A look at formation energy, volume per atom and density in crystals of space group Cmme

For 8 crystals of space group Cmme, we calculated the formation energy, volume per atom and density with r2SCAN, using GPAW, and gathered the results in the table.

<table>
<tr><th>crystal</th><th>formation energy (eV/atom)</th><th>volume per atom (Å³)</th><th>density (g/cm³)</th></tr>
<tr><td>WMoSi4</td><td>-0.38</td><td>13.455</td><td>8.1</td></tr>
<tr><td>Hf4CN2</td><td>-1.40</td><td>13.611</td><td>13.1</td></tr>
<tr><td>NbMoSi4</td><td>-0.43</td><td>14.041</td><td>5.9</td></tr>
<tr><td>HfMoSi4</td><td>-0.33</td><td>14.781</td><td>7.2</td></tr>
<tr><td>ZrMoSi4</td><td>-0.35</td><td>15.010</td><td>5.5</td></tr>
<tr><td>WMo</td><td>0.01</td><td>15.832</td><td>14.7</td></tr>
<tr><td>TiMo</td><td>-0.01</td><td>16.252</td><td>7.3</td></tr>
<tr><td>NbW</td><td>-0.04</td><td>16.855</td><td>13.6</td></tr>
</table>

Crystals with a larger volume per atom tend to have a higher formation energy as well, though not in every case. The trend does not hold for NbW and WMo. With 16.855 Å³ against 15.832 Å³, NbW is the one whose volume per atom is larger, but its formation energy is lower (-0.04 eV/atom against 0.01 eV/atom).